The table summarizes PBEsol results from the unnamed code for the change in volume per atom, substitution energy and distance to the site's neighbours of 9 indium-doped crystals.

<table>
<tr><th>crystal</th><th>crystal structure</th><th>defect</th><th>change in volume (%)</th><th>substitution energy (eV)</th><th>mean distance to neighbours (Å)</th></tr>
<tr><td>CuBC4N4</td><td>P-43m</td><td>In-doped, cell of 40 atoms</td><td>2.82</td><td>4.525</td><td>2.0666</td></tr>
<tr><td>Ta2O5</td><td>C2/c</td><td>In-doped, cell of 28 atoms</td><td>2.73</td><td>8.994</td><td>2.1398</td></tr>
<tr><td>Mg2SiO4</td><td>P-3m1</td><td>In-doped, cell of 42 atoms</td><td>2.63</td><td>7.468</td><td>2.0425</td></tr>
<tr><td>Ba2IrO4</td><td>I4/mmm</td><td>In-doped, cell of 35 atoms</td><td>2.11</td><td>-2.808</td><td>2.1346</td></tr>
<tr><td>Zn2Cd2SeS3</td><td>R3m</td><td>In-doped, cell of 32 atoms</td><td>1.19</td><td>1.002</td><td>2.5374</td></tr>
<tr><td>CdGeAs2</td><td>I-42d</td><td>In-doped, cell of 32 atoms</td><td>1.17</td><td>0.299</td><td>2.6036</td></tr>
<tr><td>Si5Sn</td><td>P-3m1</td><td>In-doped, cell of 36 atoms</td><td>1.06</td><td>0.741</td><td>2.6399</td></tr>
<tr><td>Sn</td><td>I4/mmm</td><td>In-doped, cell of 32 atoms</td><td>0.11</td><td>0.068</td><td>3.4857</td></tr>
<tr><td>GeSn5</td><td>Cm</td><td>In-doped, cell of 24 atoms</td><td>-0.31</td><td>0.296</td><td>2.7743</td></tr>
</table>

The change in volume per atom and the distance to the site's neighbours tend to run counter to each other, with a larger change in volume per atom generally accompanied by a smaller distance to the site's neighbours. In-doped CuBC4N4 does not fit this tendency: its change in volume per atom is larger than that of In-doped Mg2SiO4 (2.82 % against 2.63 %), yet its distance to the site's neighbours is larger (2.0666 Å against 2.0425 Å). The mean distance to the site's neighbours is 2.9666 Å among the 3 crystals that contain tin and 2.2541 Å among the rest.

Each defect is treated as neutral, and its energy is for atoms exchanged with the pure elements.